Calculated with PBE+D3(BJ) in VASP, the distance to the site's neighbours, substitution energy and change in volume per atom of 9 point defects in crystals that contain hafnium are set out below.

```
crystal     crystal structure                                                                defect  mean distance to neighbours (Å)  substitution energy (eV)  change in volume (%)
HfTiSe3S                 P3m1                                            As-doped, cell of 24 atoms                            2.555                      1.60                -0.912
Zr2HfSe4S2               P3m1                                             P-doped, cell of 36 atoms                            2.563                      1.98                -1.906
HfS2                CdI2 type    Sb-doped, +3% biaxial strain in the (0001) plane, cell of 27 atoms                            2.637                      4.48                -0.985
HfSe2               CdI2 type  Zr-doped, −1.5% biaxial strain in the (0001) plane, cell of 27 atoms                            2.673                      0.00                -0.040
HfPt2Te5Se               P3m1                                             I-doped, cell of 36 atoms                            2.795                      0.37                 1.007
HfTeS                   P-6m2                                            Sb-doped, cell of 24 atoms                            2.854                      2.25                 3.176
HfSeS                    P3m1                                            Sb-doped, cell of 36 atoms                            2.909                      3.26                 0.807
ZrHf2Se4S2               P3m1                                            Sb-doped, cell of 36 atoms                            2.913                      2.39                 0.068
HfWTe2S2                P-6m2                                            Cl-doped, cell of 24 atoms                            3.308                     -1.80                 0.151
```

The distances to the site's neighbours and changes in volume per atom broadly rise together: crystals with a larger distance to the site's neighbours mostly show a larger change in volume per atom. Compare Sb-doped ZrHf2Se4S2 with I-doped HfPt2Te5Se: the distance to the site's neighbours is 2.913 Å for Sb-doped ZrHf2Se4S2 and 2.795 Å for I-doped HfPt2Te5Se, so larger for Sb-doped ZrHf2Se4S2, whereas the change in volume per atom of Sb-doped ZrHf2Se4S2, 0.068 %, is smaller than that of I-doped HfPt2Te5Se, 1.007 %. The mean change in volume per atom is 1.445 % for the 3 crystals that contain tellurium and -0.495 % for the remainder. The change in volume per atom ranges from -1.906 % for P-doped Zr2HfSe4S2 to 3.176 % for Sb-doped HfTeS. All defects are taken to be neutral, with energies referred to exchange of atoms with the pure elements.